Listed here are 14 crystals that contain tin together with their density and mean nearest-neighbour distance, which were obtained from PET-OMAD-S calculations in UPET. Mean atomic masses were obtained from the formulas and are not outputs of the calculations.

\begin{tabular}{lrrrr}
\hline
crystal & structure & density (g/cm³) & mean atomic mass (u) & mean nearest-neighbour distance (Å) \\
\hline
NaLiSn4As4 & P2/m & 5.510 & 80.45 & 2.730 \\
Hf3SnO8 & Pmm2 & 9.779 & 65.18 & 2.034 \\
LuGaSn & Imma & 9.098 & 121.13 & 2.850 \\
Si4Ge5Sn & I-4m2 & 4.381 & 59.42 & 2.428 \\
Si5Ge6Sn & Pmm2 & 4.319 & 57.91 & 2.414 \\
Si4Ge3Sn & Pm-3m & 5.032 & 56.12 & 2.646 \\
SiGeSn & P3m1 & 4.775 & 73.14 & 2.489 \\
MgSn2PbTe4 & P2/m & 6.668 & 122.42 & 3.080 \\
Zn2SnPbSb2As2 & C2 & 6.185 & 106.25 & 2.556 \\
Co3SiSn3 & Cm & 8.234 & 80.14 & 2.399 \\
SiSnP2 & I-42d & 4.106 & 52.19 & 2.384 \\
RhSn & P2\_13 & 10.941 & 110.81 & 2.686 \\
Cd2AuSn & F-43m & 10.626 & 135.12 & 3.016 \\
ZnHgSnSe4 & I-4 & 6.214 & 100.08 & 2.495 \\
\hline
\end{tabular}

With 10.941 g/cm³, RhSn shows the highest density in the table, while the lowest density, 4.106 g/cm³, belongs to SiSnP2. Crystals with a higher density tend to have a higher mean atomic mass as well. An exception is Hf3SnO8: its density (9.779 g/cm³) is higher than that of Zn2SnPbSb2As2 (6.185 g/cm³), yet its mean atomic mass, 65.18 u, is lower than that of Zn2SnPbSb2As2 (106.25 u). Despite its heavier atoms, Zn2SnPbSb2As2 is less dense than Hf3SnO8. The reason is the larger room each atom of Zn2SnPbSb2As2 occupies, 28.525 Å³ compared with 11.069 Å³, since density is mean atomic mass over volume per atom. Averaged over the 4 entries that contain germanium, the density is 4.627 g/cm³, whereas the remaining crystals average 7.736 g/cm³.